Computed formation energy, Poisson's ratio, elastic constant C13 and bulk modulus of crystals of space group R3

For 15 crystals of space group R3 I computed formation energy, Poisson's ratio, elastic constant C13 and bulk modulus at the MACE-MPA-0 level in MACE. The table gives the values.

```
crystal         formation energy (eV/atom)  Poisson's ratio  C13 (GPa)  bulk modulus (GPa)
Lu4Y2O9                             -3.726             0.35      106.5                 159
LuYSc2O6                            -3.693             0.29       93.3                 156
Hf2AlCuO6                           -2.913             0.32       97.6                 168
NaZr2BiO6                           -2.717             0.28       61.4                 111
Sc2Al3In3O12                        -2.683             0.29       97.7                 173
BaAl2SnO6                           -2.536             0.30       48.6                 141
LiTaNbAgO6                          -2.387             0.29       63.2                 102
Ti3CuAgP6TeO24                      -2.335             0.33       63.5                  85
FeCo3Si4                            -0.606             0.26      147.7                 238
Zr3Ge3N8                            -0.590             0.32       79.1                 113
Co3PtSi4                            -0.522             0.35      166.7                 229
Co3PdSi4                            -0.508             0.32      156.7                 223
Ru4Si3Pb                            -0.248             0.29       92.5                 152
InSnPS6                             -0.164             0.31       23.5                  49
In8AsP7                             -0.089             0.30       39.6                  55
```

The highest bulk modulus in the table belongs to FeCo3Si4 (238 GPa), the lowest to InSnPS6 (49 GPa). The elastic constant C13 and the bulk modulus tend to rise together: a higher elastic constant C13 usually comes with a higher bulk modulus. An exception is Ti3CuAgP6TeO24: its elastic constant C13 (63.5 GPa) is higher than that of BaAl2SnO6 (48.6 GPa), yet its bulk modulus (85 GPa) is lower than that of BaAl2SnO6 (141 GPa). Averaged over the 3 crystals that contain cobalt, the bulk modulus is 230 GPa, against 122 GPa for the remaining ones.